# Maximum atomic spin moment and maximum gap near the Fermi level computed for a set of point defects in crystals that contain lithium

For this entry we calculated the maximum atomic spin moment and maximum gap near the Fermi level of 7 point defects in crystals that contain lithium, using r2SCAN as implemented in VASP 6.6.1. The atomic positions and cell shapes used here were obtained earlier with PBEsol.

| crystal | crystal structure | defect | max. spin moment of an atom (μB) | max. gap near the Fermi level (eV) |
|---|---|---|---|---|
| LiHS | Pmc2_1 | 12.5% Mn | 3.89 | 1.299 |
| LiAl4Cu3O8 | C2 | Pb-doped, cell of 32 atoms | 0.43 | 1.871 |
| Li7NbO6 | R3 | Pb-doped, cell of 28 atoms | 0.67 | 2.435 |
| Li4NF | I4_1/a | F interstitial, cell of 25 atoms | 0.25 | 2.529 |
| Li8HfO6 | R-3 | 16.7% N | 0.55 | 3.537 |
| Li3VO4 | Pmn2_1 | Li vacancy (site 1 of 2), cell of 31 atoms | 0.19 | 4.015 |
| Li3Al2GaO6 | C2/m | Li-on-Al antisite, cell of 36 atoms | 0.26 | 5.772 |

- Of all the entries, LiHS with 12.5% Mn has the largest maximum atomic spin moment, at 3.89 μB, and the Li vacancy in Li3VO4 has the smallest, at 0.19 μB.
- If you sort by maximum gap near the Fermi level, you will see the maximum atomic spin moment fall as the maximum gap near the Fermi level rises for most of the crystals, though not for every one.
- For Pb-doped Li7NbO6 and Pb-doped LiAl4Cu3O8 the rule breaks down. The maximum gap near the Fermi level is 2.435 eV for Pb-doped Li7NbO6 and 1.871 eV for Pb-doped LiAl4Cu3O8, while the maximum atomic spin moment is 0.67 μB for Pb-doped Li7NbO6 and 0.43 μB for Pb-doped LiAl4Cu3O8, so the maximum atomic spin moment of Pb-doped Li7NbO6 is larger.